Minimum direct gaps of crystals of three elements

The table below collects the minimum direct gaps for 9 crystals of three elements, computed with HSE06+D3(BJ) in VASP. Before any of these calculations, the crystal structures had been relaxed with PBE, which is another method. Mean atomic mass is different: there is no calculation behind it, just the chemical formula.

| crystal | structure | minimum direct gap (eV) | mean atomic mass (u) |
|---|---|---|---|
| AlB2N3 | Cmc2_1 | 5.779 | 15 |
| Si3GeO8 | Cmmm | 5.587 | 24 |
| LiAgF2 | I-42d | 3.286 | 38 |
| ZnGeN2 | R3m | 0.274 | 42 |
| ZnGeN2 | Pna2_1 | 2.952 | 42 |
| Zn2CdS3 | P3m1 | 2.546 | 57 |
| CsPbF3 | cubic perovskite | 4.028 | 79 |
| GaIn2As3 | I-4m2 | 0.318 | 87 |
| In4As3P | Cm | 0.385 | 89 |

As a rough rule in this table, a larger minimum direct gap goes along with a lower mean atomic mass, with some exceptions. Not every pair fits. With 4.028 eV, CsPbF3 has a larger minimum direct gap than ZnGeN2 (R3m) (0.274 eV), and still its mean atomic mass of 79 u is higher than that of ZnGeN2 (R3m), 42 u. Nothing in the table has a minimum direct gap above that of AlB2N3, 5.779 eV, or below that of ZnGeN2 (R3m), 0.274 eV.